Calculated minimum direct gaps for crystals that contain germanium

For 14 crystals that contain germanium we calculated the minimum direct gaps with G0W0@HSE06 in VASP, and the table collects the results. The geometry of each crystal comes from an earlier relaxation with HSE06. The mean atomic mass is not a calculated result. It follows directly from the formula.

```
crystal     structure  minimum direct gap (eV)  mean atomic mass (u)
SiGeO4          F-43m                      8.5                    27
GeCO4             I-4                      9.1                    25
GeS2         P4_12_12                      4.2                    46
GeO2         P4_12_12                      7.2                    35
SiGeO4            I-4                      8.9                    27
Zr2TiGeO8        Cmm2                      4.3                    36
GeTe2        P4_12_12                      1.9                   109
La2MgGeO6         R-3                      6.8                    47
GeSnO4            I-4                      6.5                    43
ZrGe2SnO6      P4/mmm                      2.5                    45
Cd2Ge2AsP3         C2                      1.6                    67
GeSe2           I-42d                      3.4                    77
GeSe2        P4_12_12                      3.0                    77
TiGeO4            I-4                      7.8                    31
```

Of all the crystals here, GeCO4 has the largest minimum direct gap, at 9.1 eV, and Cd2Ge2AsP3 has the smallest, at 1.6 eV. In general, a higher mean atomic mass comes with a smaller minimum direct gap in this table, with some exceptions. La2MgGeO6 and Zr2TiGeO8 go against the trend. La2MgGeO6 has the higher mean atomic mass of the two (47 u versus 36 u), but its minimum direct gap of 6.8 eV is larger than the 4.3 eV we get for Zr2TiGeO8.